The calculated band gaps of a set of crystals that contain magnesium

Using RPBE in ABINIT 10.8.3, we calculated the band gaps of 8 crystals that contain magnesium, and the results are collected in the table below. The structures used here come from an earlier relaxation with PBEsol, a different method from the one used for the values. The figure for mean atomic mass is no product of the calculations: the formula fixes it.

```
crystal     structure  band gap (eV)  mean atomic mass (u)
MgCd3TeSe3       P3m1            0.9                    91
Mg2SiO4        spinel            5.2                    20
MgBi          WC type            0.0                   117
MgSiP2          I-42d            1.4                    29
MgSc4ZnS8       F-43m            1.1                    38
Mg2ZnCdO4      P4/mmm            0.3                    36
Mg2SiS4        spinel            1.3                    29
MgZnSi2N4          Pc            3.6                    25
```

Where the band gap is larger, the mean atomic mass is usually lower. The trend is not without exceptions. The band gap of MgCd3TeSe3 is larger than that of Mg2ZnCdO4, 0.9 eV compared with 0.3 eV, but the mean atomic mass of MgCd3TeSe3 is higher: 91 u against 36 u. For band gap, Mg2SiO4 sits at the upper end of the table with 5.2 eV and MgBi at the lower end with 0.0 eV. Averaged over the 4 crystals that contain silicon, the band gap is 2.9 eV. For the others, it is 0.6 eV.